## Point defects in crystals that contain sulfur: calculated substitution energy, maximum gap near the Fermi level and distance to the site's neighbours

The table below lists the substitution energy, maximum gap near the Fermi level and distance to the site's neighbours of 7 point defects in crystals that contain sulfur, all of which were calculated with WC in SIESTA.

```
crystal      crystal structure                      defect  substitution energy (eV)  max. gap near the Fermi level (eV)  mean distance to neighbours (Å)
Zn4SeS3                   P3m1  Cl-doped, cell of 32 atoms                       1.9                                 1.7                             2.51
Zn4Cd2SeS5                P3m1  Cu-doped, cell of 36 atoms                       0.9                                 0.7                             2.35
Li2ZnSnS4                  I-4  Ga-doped, cell of 32 atoms                       0.6                                 2.1                             2.30
Mg3ZnS4                  Pm-3m  Ag-doped, cell of 32 atoms                       1.4                                 0.2                             2.69
PtS                   P4_2/mmc  Bi-doped, cell of 32 atoms                       1.0                                 0.2                             2.69
ZnCd2HgSe3S                 Pm  As-doped, cell of 32 atoms                       1.5                                 0.3                             2.52
Zn2CdS3                   P3m1  Al-doped, cell of 24 atoms                       0.2                                 1.8                             2.30
```

The distance to the site's neighbours and the maximum gap near the Fermi level broadly move in opposite directions, so that crystals whose distance to the site's neighbours is larger usually have a smaller maximum gap near the Fermi level. One pair that departs from this trend is Cl-doped Zn4SeS3 and Cu-doped Zn4Cd2SeS5. Although the distance to the site's neighbours of Cl-doped Zn4SeS3 is larger (2.51 Å compared with 2.35 Å), its maximum gap near the Fermi level of 1.7 eV is larger than the 0.7 eV found for Cu-doped Zn4Cd2SeS5. The 3 crystals that contain cadmium have a mean distance to the site's neighbours of 2.39 Å, while the remaining crystals average 2.55 Å. With distance to the site's neighbours values of 2.51 Å and 2.52 Å, Cl-doped Zn4SeS3 and As-doped ZnCd2HgSe3S are nearly equal in this respect, while their maximum gap near the Fermi level values, 1.7 eV and 0.3 eV, are clearly apart.